The table below lists the effective electron mass and volume per atom of 12 crystals of space group Pm, all calculated with PBEsol in Quantum ESPRESSO.

<table>
<tr><th>crystal</th><th>electron mass (mₑ)</th><th>volume per atom (Å³)</th></tr>
<tr><td>ZrHf2TiO8</td><td>1.283</td><td>11.09</td></tr>
<tr><td>Si3Ge3N8</td><td>0.378</td><td>11.41</td></tr>
<tr><td>Sc3BN4</td><td>0.889</td><td>11.94</td></tr>
<tr><td>YAl3Ga3InN8</td><td>0.224</td><td>12.23</td></tr>
<tr><td>ZrHfSi3GeN8</td><td>1.043</td><td>12.43</td></tr>
<tr><td>Y2Al3Ga3N8</td><td>0.252</td><td>12.50</td></tr>
<tr><td>ScAl2InN4</td><td>0.294</td><td>12.55</td></tr>
<tr><td>Hf2WMoO10</td><td>0.908</td><td>12.77</td></tr>
<tr><td>MgZn2CdO4</td><td>0.145</td><td>12.83</td></tr>
<tr><td>HfGe2N4</td><td>0.297</td><td>13.68</td></tr>
<tr><td>AlGaIn2P4</td><td>0.126</td><td>22.64</td></tr>
<tr><td>Ba2C2S2IN2Cl</td><td>1.446</td><td>24.75</td></tr>
</table>

The volume per atom ranges from 11.09 Å³ for ZrHf2TiO8 to 24.75 Å³ for Ba2C2S2IN2Cl. Knowing the volume per atom of a crystal in this table tells us little about its effective electron mass. In volume per atom, ScAl2InN4 and Hf2WMoO10 hardly differ (12.55 Å³ against 12.77 Å³). In effective electron mass, however, they are well apart, at 0.294 mₑ and 0.908 mₑ. Not all of these crystals are necessarily possible to make, and calculations like these do not settle the matter. Some of them exist only on paper.